For 10 crystals of the CsCl type, density, lattice parameter a and Fermi velocity were calculated with rev-vdW-DF2 in VASP. The table sums up what came out.

```
crystal  density (g/cm³)  a (Å)  mean Fermi velocity (×10⁵ m/s)
ZnAu              13.754   3.16                           14.60
InCd               7.508   3.69                           13.57
AlPt              12.643   3.08                           10.14
LaAl               5.079   3.79                            4.35
CuW               14.909   3.02                            4.05
HgCl               8.419   3.60                            3.97
HfCo              12.932   3.12                            3.83
LaIn               6.951   3.93                            3.39
FePd               9.764   3.02                            2.74
TiAl               3.900   3.17                            2.68
```

Although ZnAu and TiAl nearly match in lattice parameter a, at 3.16 Å and 3.17 Å, they are well apart in density, at 13.754 g/cm³ and 3.900 g/cm³. Sorting by lattice parameter a mostly sorts by density in reverse: crystals with a larger lattice parameter a generally show a lower density. Compare ZnAu with FePd: ZnAu has the larger lattice parameter a, 3.16 Å against 3.02 Å, and still its density is higher, 13.754 g/cm³ against 9.764 g/cm³.